Listed here are 11 point defects in crystals that contain silicon and their defect formation energy and maximum shift of a host atom, each value calculated by MACE with MACE-MPA-0.

| crystal | crystal structure | defect | defect formation energy (eV) | max. shift of a host atom (Å) |
|---|---|---|---|---|
| TaSi2 | P6_422 | Ta vacancy, cell of 26 atoms | 3.40 | 0.12 |
| Si3Ge3N8 | R3 | N vacancy (next to 1 Ge and 2 Si), cell of 27 atoms | 3.20 | 0.26 |
| V2CoNiSi2 | R3m | V-on-Si antisite (next to 1 Co and 3 Ni), cell of 24 atoms | 2.98 | 0.04 |
| Si11Ge | P3m1 | Si vacancy (site 9 of 11), cell of 35 atoms | 2.80 | 0.38 |
| Si5Ge6Sn | Pmm2 | Si vacancy (site 3 of 3), cell of 23 atoms | 2.12 | 0.36 |
| Ni2Pd3PtSi3 | Amm2 | Si-on-Ni antisite, cell of 36 atoms | 2.11 | 0.28 |
| Na2MgSiO4 | Pc | Mg interstitial, cell of 33 atoms | 2.09 | 1.54 |
| WMoSi4 | Cmmm | Si vacancy (next to 3 Mo, 5 Si and 2 W), cell of 35 atoms | 2.06 | 0.10 |
| TaAlSiC | R3m | Si vacancy, cell of 27 atoms | 0.72 | 0.31 |
| Si2Ge | Cm | Ge-on-Si antisite (site 3 of 5), cell of 36 atoms | 0.06 | 0.04 |
| Si3Sn | P-4m2 | Sn-on-Si antisite (next to 2 Si and 2 Sn), cell of 32 atoms | -0.23 | 0.19 |

- Defect formation energy spans from -0.23 eV for the Sn-on-Si antisite in Si3Sn to 3.40 eV for the Ta vacancy in TaSi2.
- Sorting by defect formation energy gives no clear trend in maximum shift of a host atom.
- For the Si-on-Ni antisite in Ni2Pd3PtSi3 and the Mg interstitial in Na2MgSiO4, defect formation energy nearly matches (2.11 eV vs 2.09 eV), but maximum shift of a host atom does not (0.28 Å vs 1.54 Å).

The defect energies are for neutral defects, with atoms exchanged with the pure elements.